# Overview of the calculated elastic constant C11, c-axis lattice thermal conductivity at 300 K, volume per atom and Young's modulus of crystals of space group R-3m that contain nitrogen

The elastic constant C11, c-axis lattice thermal conductivity at 300 K, volume per atom and Young's modulus reported here for 7 crystals of space group R-3m that contain nitrogen are calculated values. They were obtained with UPET 0.3.1, using PET-MAD-S 1.6.

| crystal | C11 (GPa) | c-axis lattice thermal conductivity at 300 K (W/(m K)) | volume per atom (Å³) | Young's modulus (GPa) |
|---|---|---|---|---|
| Sc3AlN4 | 438.01 | 19.35 | 10.504 | 389.37 |
| Ge5SnN8 | 452.92 | 35.03 | 10.463 | 375.12 |
| HfGe5N8 | 463.33 | 16.59 | 10.486 | 371.44 |
| Sc4GaN5 | 427.46 | 4.93 | 10.866 | 338.76 |
| Ge3Sn3N8 | 388.57 | 35.90 | 11.525 | 299.04 |
| Y2ScInN4 | 328.62 | 6.22 | 13.263 | 260.74 |
| Zr3Ge3N8 | 323.56 | 10.27 | 11.798 | 212.17 |

The volume per atom ranges from 10.463 Å³ for Ge5SnN8 to 13.263 Å³ for Y2ScInN4. Where the elastic constant C11 is higher, the volume per atom is mostly smaller. One deviation from the trend is found when HfGe5N8 is compared with Ge5SnN8: with a higher elastic constant C11 (463.33 GPa against 452.92 GPa), HfGe5N8 nevertheless has a volume per atom that is larger (10.486 Å³ against 10.463 Å³).